**Calculated work function, density of states near the Fermi level, mean nearest-neighbour distance and surface energy for films with (001) faces**

Calculations with PBE in VASP gave work function, density of states near the Fermi level, mean nearest-neighbour distance and surface energy for 10 films with (001) faces, as tabulated below.

| crystal | crystal structure | film | work function (eV) | DOS within 0.2 eV of the Fermi level (states/eV per atom) | mean nearest-neighbour distance (Å) | surface energy (J/m²) |
|---|---|---|---|---|---|---|
| ZnCuS4(001) | P2_1/c | 8.9 Å | 5.243 | 0.421 | 2.188 | 0.2 |
| MnGe(001) | P2_13 | 7.1 Å | 4.332 | 0.707 | 2.453 | 1.3 |
| Ta3Si5Ge(001) | C2 | 13.3 Å | 4.251 | 0.631 | 2.573 | 2.3 |
| YSb(001) | rock salt | 12.4 Å | 4.094 | 0.121 | 3.060 | 0.5 |
| RhO2(001) | rutile | 4.7 Å | 5.365 | 1.076 | 1.898 | 2.1 |
| NiPd2IrGe2(001) | P-4m2 | 6.4 Å | 4.622 | 0.693 | 2.572 | 1.2 |
| BaPtAs(001) | P2_13 | 10.2 Å | 3.155 | 0.448 | 2.713 | 0.6 |
| ScBN2(001) | C2/m | 4.9 Å | 4.521 | 0.151 | 1.663 | 0.4 |
| CuS(001) | Cmcm | 21.9 Å | 3.734 | 0.255 | 2.210 | 0.6 |
| CoPtSi2(001) | P2_1 | 14.4 Å | 4.976 | 0.358 | 2.361 | 0.9 |

At the top of the surface energy range is Ta3Si5Ge(001) with 2.3 J/m². At the bottom is ZnCuS4(001) with 0.2 J/m². Crystals with a higher surface energy mostly have a higher density of states near the Fermi level as well. Ta3Si5Ge(001) and MnGe(001) run against this tendency. Ta3Si5Ge(001) has the higher surface energy, 2.3 J/m² against 1.3 J/m², yet its density of states near the Fermi level is lower: 0.631 states/eV per atom against 0.707 states/eV per atom. Another exception: YSb(001) has a higher surface energy than ZnCuS4(001) (0.5 J/m² versus 0.2 J/m²), while its density of states near the Fermi level is lower (0.121 states/eV per atom versus 0.421 states/eV per atom). Mean surface energy is 1.6 J/m² for the 3 crystals that contain germanium and 0.8 J/m² for the rest.